Data set: films that contain molybdenum and their density of states near the Fermi level and work function

We consider 16 films that contain molybdenum. For each of them, density of states near the Fermi level and work function were calculated with SCAN, using GPAW 26.7.0. The crystal structures were relaxed beforehand with PBEsol.

| crystal | crystal structure | film | DOS within 0.2 eV of the Fermi level (states/eV per atom) | work function (eV) |
|---|---|---|---|---|
| IrMo(11-20) | WC type | 8.3 Å | 1.011 | 4.55 |
| WMoSi2As2(100) | – | 8 Å, As at the surface | 0.680 | 4.86 |
| TaMoSi2Ge2(100) | – | 8 Å, Ge at the surface | 0.557 | 4.34 |
| TiMoN(110) | I4_1md | 7.4 Å | 0.745 | 3.50 |
| IrMoO5(110) | Amm2 | 6.8 Å | 0.292 | 6.51 |
| Ag2Pt4Mo3(001) | – | 12 Å, Ag at the surface | 0.708 | 4.70 |
| W2MoSi6(100) | – | 12 Å, Si at the surface | 0.286 | 4.82 |
| WMoSi2Ge2(100) | – | 8 Å, Ge at the surface | 0.424 | 4.61 |
| Pt2Mo(001) | – | 12 Å, Pt at the surface | 0.772 | 5.56 |
| TaMoSi2GeC(100) | – | 8 Å, C at the surface | 0.454 | 4.64 |
| TaMo4(0001) | R-3m | 18.2 Å | 0.615 | 4.01 |
| W2MoSi5As(100) | – | 12 Å, As at the surface | 0.376 | 4.54 |
| TiTaMoSi2Ge(100) | – | 8 Å, Ti at the surface | 0.604 | 3.42 |
| TaW2Mo(010) | – | 9 Å, Ta at the surface | 0.621 | 4.85 |
| WMo(010) | – | 9 Å, Mo at the surface | 0.771 | 4.80 |
| WMoSi4(100) | Cmmm | 9.0 Å | 0.409 | 4.29 |

Sorting by the density of states near the Fermi level does not put the work function in any clear order. The two quantities appear unrelated here.